Computed formation energy and band gap of crystals that contain fluorine

In this experiment 12 crystals that contain fluorine were calculated with PBEsol in VASP 6.6.1, and their formation energy and band gap are set out below.

```
crystal             structure  formation energy (eV/atom)  band gap (eV)
SrCaF4                   Imma                     -3.9511           6.81
BeF2                   P6_222                     -3.2595           8.12
Li6Si2SnF18                P3                     -3.0255           5.96
Ba2Cl3F                 Pn-3m                     -2.8445           5.50
CsF                 rock salt                     -2.6744           5.36
LiZnF3       cubic perovskite                     -2.3270           3.02
Sr2MnInO5F               Pmmm                     -2.3233           0.00
CaFePF                 P4/nmm                     -2.0475           0.00
CaMnAsF                P4/nmm                     -1.8706           0.21
KAgF3        cubic perovskite                     -1.8565           0.00
Mg4H5F3                  Imm2                     -1.4466           4.18
Y3SiGeF                 P-4m2                     -1.2205           0.00
```

Y3SiGeF shows the highest formation energy in the table (-1.2205 eV/atom), SrCaF4 the lowest (-3.9511 eV/atom). On the whole, the band gap is smaller where the formation energy is higher. A departure from this is found for Mg4H5F3 and Sr2MnInO5F. Although the formation energy of Mg4H5F3 is higher (-1.4466 eV/atom versus -2.3233 eV/atom), its band gap is larger (4.18 eV versus 0.00 eV).